Calculations with MACE-MPA-0 in MACE 0.3.16 gave the minimum optical phonon frequency, maximum zone-centre phonon frequency without LO shift and formation energy of the 17 crystals that contain hafnium shown below.

```
crystal               min. optical phonon at Γ (cm⁻¹)  max. phonon at Γ, no LO shift (cm⁻¹)  formation energy (eV/atom)
HfNb2SiC2 (P3m1)                                 91.6                                566.45                       −0.60
HfSnPb2O6 (I4mm)                                −78.4                                738.17                       −2.13
Hf2GeSnO8 (Immm)                                 66.3                                751.12                       −2.71
Ba3Hf2SnO9 (P-3m1)                               87.6                                729.07                       −3.14
HfTiGe2O6 (Fm-3m)                              −247.3                                849.60                       −2.20
Hf2GeN4 (Pm)                                     64.8                                699.63                       −1.02
HfWSi (half-Heusler)                            111.1                                238.02                        0.52
BaCaHf2O6 (I-42m)                              −103.4                                771.08                       −3.50
Zr3Hf4Sn (Pmm2)                                  44.3                                126.73                       −0.10
HfTiSe4 (Pc)                                     52.1                                192.81                       −1.03
HfGeN2 (P4/mmm)                                −288.3                                295.82                       −0.51
Hf2SiSnO8 (Immm)                                 54.9                                786.99                       −2.91
HfNbSiC (R3m)                                   123.4                                497.38                       −0.62
HfTa5Ge3C3 (P3m1)                               −36.1                                601.89                        0.08
ZrHfTi4N6 (C2/m)                                123.8                                561.23                       −1.74
KLaHfBiO6 (F-43m)                              −252.4                                755.91                       −2.49
BaHfO2 (R3m)                                    −27.5                                569.54                       −2.45
```

The highest formation energy in the table belongs to HfWSi (0.52 eV/atom), the lowest to BaCaHf2O6 (−3.50 eV/atom). A higher maximum zone-centre phonon frequency without LO shift generally goes with a lower formation energy. The trend does not hold for HfTa5Ge3C3 against HfTiSe4. Although HfTa5Ge3C3 has a higher maximum zone-centre phonon frequency without LO shift, 601.89 cm⁻¹ compared with 192.81 cm⁻¹, its formation energy of 0.08 eV/atom is higher than the −1.03 eV/atom of HfTiSe4. Another case concerns HfTiGe2O6 and Ba3Hf2SnO9. The maximum zone-centre phonon frequency without LO shift is higher for HfTiGe2O6 (849.60 cm⁻¹ versus 729.07 cm⁻¹), and yet the formation energy of HfTiGe2O6 (−2.20 eV/atom) is higher than that of Ba3Hf2SnO9 (−3.14 eV/atom).

Negative entries in the table denote imaginary phonon frequencies. Their presence indicates that the structure is not stable in this form.